## Calculated lattice parameter a and density of crystals of space group R-3m that contain boron

In the following table I have gathered the lattice parameter a and density of 6 crystals of space group R-3m that contain boron, which were obtained from r2SCAN+SOC calculations carried out in the unnamed code.

| crystal | a (Å) | density (g/cm³) |
|---|---|---|
| WB3 | 5.20 | 9.830 |
| B4C | 5.63 | 2.489 |
| SiB4 | 6.22 | 2.548 |
| Ge2B13 | 6.29 | 3.394 |
| GeB4 | 6.30 | 3.967 |
| ThB2C | 6.70 | 8.906 |

Comparing the density with the lattice parameter a, no clear relation between the two can be seen for these crystals. The two ends of the range of lattice parameter a are ThB2C, with the largest lattice parameter a of 6.70 Å, and WB3, with the smallest lattice parameter a of 5.20 Å.